This table holds density, band gap and formation energy for 11 crystals that contain sulfur, all calculated in VASP 6.6.1 at the PBE+rVV10L level.

```
crystal     structure  density (g/cm³)  band gap (eV)  formation energy (eV/atom)
Bi2SbS3          P3m1            6.526          0.000                       -0.31
ReWS4           P-6m2            7.622          0.000                       -0.60
TiSnS4           Imma            3.747          0.000                       -0.85
TiSn2S6         P-3m1            3.956          0.523                       -0.75
Sn2SeS         P2_1/m            5.622          0.557                       -0.51
PtSnS4           P3m1            5.647          0.850                       -0.44
Pb6Te3SeS2       P31m            6.293          0.982                       -0.32
W2SeS3           P3m1            7.944          1.007                       -0.80
TiCu4S4         I-42m            4.579          1.422                       -0.65
Li2TiCu2S4      I-42m            3.239          1.436                       -0.95
Li2TiCu2S4         Cm            3.168          1.503                       -1.00
```

Of all entries, W2SeS3 shows the highest density (7.944 g/cm³) and Li2TiCu2S4 (Cm) the lowest (3.168 g/cm³). In most pairs of crystals, the one with the higher density also has the higher formation energy. The tendency does not hold for W2SeS3 and Sn2SeS. Despite a higher density (7.944 g/cm³ against 5.622 g/cm³), W2SeS3 has a lower formation energy, -0.80 eV/atom against -0.51 eV/atom.